A table of 15 sheets that contain bromine is given below, with the band gap and mean nearest-neighbour distance of each. These quantities were computed with LDA, and GPAW 26.7.0 was used for the calculations.

| crystal | form | band gap (eV) | mean nearest-neighbour distance (Å) |
|---|---|---|---|
| Nb3Br8 | single layer | 0.0 | 2.582 |
| VCoS2Br2 | single layer | 0.0 | 2.303 |
| NiSBr | single layer | 0.0 | 2.258 |
| CoSBr | single layer | 0.0 | 2.244 |
| CrCoS2Br2 | single layer | 0.0 | 2.300 |
| Zn2AsBr | single layer | 0.0 | 2.395 |
| TiBr2 | single layer | 0.3 | 2.547 |
| CrSBr | single layer | 0.3 | 2.376 |
| ZrBr2 | single layer | 0.6 | 2.702 |
| HfBr2 | single layer | 0.8 | 2.697 |
| BiSBr | single layer | 1.5 | 2.802 |
| CdBr2 | parallel, Br over Br | 3.0 | 2.733 |
| ZnBr2 | single layer | 3.4 | 2.565 |
| Mg4I3Br5 | single layer | 3.8 | 2.695 |
| MgBr2 | single layer | 4.8 | 2.634 |

For the 6 crystals that contain sulfur, the band gap averages 0.3 eV. The remaining crystals average 1.9 eV. A larger band gap mostly goes with a larger mean nearest-neighbour distance in this table, but not in every case. The trend does not hold everywhere. Compared with Nb3Br8, CrSBr has a larger band gap (0.3 eV against 0.0 eV), but its mean nearest-neighbour distance is smaller (2.376 Å against 2.582 Å).